Each row of the table is one of 7 point defects in crystals that contain palladium. The columns hold change in volume per atom, density of states near the Fermi level and distance to the site's neighbours, and these were computed in the unnamed code with r2SCAN.

```
crystal	crystal structure	defect	change in volume (%)	DOS within 0.4 eV of the Fermi level (states/eV per atom)	mean distance to neighbours (Å)
Cu3Pd	Cu3Au type	8.33% Au	3.3	0.334	2.6723
PdTe2	CdI2 type	Pt-doped, cell of 27 atoms	0.3	0.431	2.6988
ScPd6Sb	P4/mmm	Ga-doped, cell of 32 atoms	-1.1	0.409	2.7877
PdSe2	Pa-3	In-doped, cell of 24 atoms	3.2	0.532	2.7988
InPd3	I4/mmm	Pt-doped, cell of 32 atoms	0.1	0.493	2.8310
ZrPdAs	P-62m	Nb-doped, cell of 27 atoms	-0.8	0.567	2.9477
BaPd2As2	I4/mmm	K-doped, cell of 25 atoms	-0.5	0.485	3.5146
```

Sorting the rows by distance to the site's neighbours reveals a pattern. Crystals whose distance to the site's neighbours is larger tend to have a density of states near the Fermi level that is higher, though not in every case. K-doped BaPd2As2 and In-doped PdSe2 go against this tendency. K-doped BaPd2As2 has the larger distance to the site's neighbours of the two (3.5146 Å and 2.7988 Å), but its density of states near the Fermi level of 0.485 states/eV per atom is lower than that of In-doped PdSe2, which is 0.532 states/eV per atom. The highest density of states near the Fermi level in this set belongs to Nb-doped ZrPdAs, and the lowest density of states near the Fermi level belongs to Cu3Pd with 8.33% Au. Their values are 0.567 states/eV per atom and 0.334 states/eV per atom.